The table lists the band gap, volume per atom, density and formation energy of 19 crystals that contain fluorine, as calculated at the PBEsol level with Quantum ESPRESSO.

| crystal | structure | band gap (eV) | volume per atom (Å³) | density (g/cm³) | formation energy (eV/atom) |
|---|---|---|---|---|---|
| Hg2PF | R3m | 0.0 | 23.1 | 8.1 | −0.363 |
| PbF2 | rutile | 3.6 | 20.3 | 6.7 | −2.306 |
| Cs2MnHgF6 | Fm-3m | 1.4 | 20.3 | 5.2 | −2.391 |
| NbSeF2 | P4/mmm | 0.0 | 20.2 | 4.3 | −1.968 |
| YScF6 | Fm-3m | 6.9 | 18.2 | 2.8 | −4.094 |
| CsRbInAgF6 | F-43m | 1.8 | 18.0 | 5.1 | −2.382 |
| La4N3F3 | P2/m | 1.4 | 17.0 | 6.4 | −2.534 |
| Na2ScAuF6 | Fm-3m | 0.8 | 16.8 | 4.0 | −2.509 |
| SrPbF4 | P4/mmm | 4.2 | 16.5 | 6.2 | −3.162 |
| CsK3Ag4F12 | P422 | 0.0 | 16.3 | 4.6 | −1.850 |
| NaTlGeF6 | F-43m | 5.1 | 15.9 | 4.8 | −2.464 |
| Rb2CaZnF6 | P4/mmm | 4.7 | 15.7 | 4.1 | −3.003 |
| ScZn2S3F | P-6m2 | 1.6 | 15.2 | 4.6 | −1.459 |
| ZnCdF4 | Cmmm | 2.9 | 13.4 | 5.2 | −2.202 |
| Ti2NClF2 | Pmmm | 0.0 | 13.2 | 3.8 | −2.372 |
| LiIn2CuF8 | C2/m | 0.0 | 13.0 | 4.8 | −2.282 |
| LiFeF3 | P2_13 | 0.0 | 10.7 | 3.7 | −2.252 |
| Ni2NF | P-4m2 | 0.0 | 10.0 | 6.2 | −0.455 |
| NaLi2F3 | Immm | 7.4 | 9.7 | 2.7 | −2.830 |

Although Na2ScAuF6 and NaTlGeF6 have almost equal formation energies (−2.509 eV/atom and −2.464 eV/atom), a clear difference in the band gap is found, with 0.8 eV against 5.1 eV. A higher formation energy is, in most cases, accompanied by a smaller band gap. A departure from this tendency is seen for ScZn2S3F and Ti2NClF2. Although the formation energy of ScZn2S3F (−1.459 eV/atom) is higher than that of Ti2NClF2 (−2.372 eV/atom), its band gap is larger, at 1.6 eV against 0.0 eV. For PbF2 relative to Na2ScAuF6, too, the tendency is not observed. With −2.306 eV/atom against −2.509 eV/atom, the formation energy of PbF2 is higher, whereas its band gap of 3.6 eV is larger than the value of 0.8 eV found for Na2ScAuF6.

Band gaps obtained with PBEsol usually fall below the measured values.